For this exercise we calculated the elastic constant C44, estimated Vickers hardness and volume per atom of 6 elemental crystals with optB86b-vdW, using VASP 6.6.1, and collected the results in the table.

```
crystal  structure  C44 (GPa)  estimated Vickers hardness (GPa)  volume per atom (Å³)
C          diamond      557.2                             77.75                  5.69
Si         diamond       74.5                              9.36                 20.29
Ge        P6_3/mmc       33.0                              6.15                 23.91
Ge         diamond       50.9                              6.29                 23.94
Sn        P6_3/mmc       17.0                              3.22                 35.78
Sn         diamond       26.2                              3.09                 35.86
```

In most cases, the crystal with the higher elastic constant C44 also has the higher estimated Vickers hardness. Compare Sn (diamond) with Sn (P6_3/mmc). Although Sn (diamond) has the higher elastic constant C44 of the two (26.2 GPa against 17.0 GPa), its estimated Vickers hardness of 3.09 GPa is lower than the 3.22 GPa of Sn (P6_3/mmc). No crystal in the table exceeds C in elastic constant C44 (557.2 GPa), and none falls below Sn (P6_3/mmc) (17.0 GPa).